For 14 films that contain caesium, ionisation energy, electron affinity and band gap as calculated with HSE06@PBE using GPAW 26.7.0. Geometries come from a relaxation with PBE.

<table>
<tr><th>crystal</th><th>crystal structure</th><th>film</th><th>ionisation energy (eV)</th><th>electron affinity (eV)</th><th>band gap (eV)</th></tr>
<tr><td>CsKBr2(11-20)</td><td>R-3m</td><td>5.0 Å</td><td>6.548</td><td>1.381</td><td>5.2</td></tr>
<tr><td>CsI(110)</td><td>rock salt</td><td>13.9 Å</td><td>5.785</td><td>1.495</td><td>4.3</td></tr>
<tr><td>Cs2O(11-20)</td><td>R-3m</td><td>8.5 Å</td><td>3.128</td><td>1.265</td><td>1.9</td></tr>
<tr><td>CsNaCl2(11-20)</td><td>R-3m</td><td>11.1 Å</td><td>6.632</td><td>1.215</td><td>5.4</td></tr>
<tr><td>CsKO(11-20)</td><td>–</td><td>8 Å, K at the surface</td><td>2.997</td><td>1.288</td><td>1.7</td></tr>
<tr><td>CsRbGeF6(110)</td><td>F-43m</td><td>12.7 Å</td><td>9.954</td><td>1.858</td><td>8.1</td></tr>
<tr><td>Cs6IClO2(11-20)</td><td>P-6m2</td><td>8.1 Å</td><td>3.761</td><td>1.008</td><td>2.8</td></tr>
<tr><td>CsGaS2(001)</td><td>C2/c</td><td>8.3 Å</td><td>5.999</td><td>2.389</td><td>3.6</td></tr>
<tr><td>CsTlI2(10-10)</td><td>P-3m1</td><td>18.0 Å</td><td>6.067</td><td>2.515</td><td>3.6</td></tr>
<tr><td>Cs4RbF5(010)</td><td>C2/m</td><td>6.4 Å</td><td>6.633</td><td>0.866</td><td>5.8</td></tr>
<tr><td>CsInI2(10-10)</td><td>P-3m1</td><td>4.5 Å</td><td>5.550</td><td>2.542</td><td>3.0</td></tr>
<tr><td>CsRbS(111)</td><td>–</td><td>9 Å, Cs at the surface</td><td>3.194</td><td>0.839</td><td>2.4</td></tr>
<tr><td>CsClO3(100)</td><td>Pmn2_1</td><td>16.4 Å</td><td>7.365</td><td>0.807</td><td>6.6</td></tr>
<tr><td>Cs2SnCl6(111)</td><td>Fm-3m</td><td>6.2 Å</td><td>7.867</td><td>3.658</td><td>4.2</td></tr>
</table>

Of all entries, Cs2SnCl6(111) has the largest electron affinity and CsClO3(100) the smallest electron affinity, with 3.658 eV and 0.807 eV. Here, knowing ionisation energy says little about electron affinity. Mean electron affinity: 1.092 eV for the 4 crystals that contain oxygen, 1.876 eV for the rest.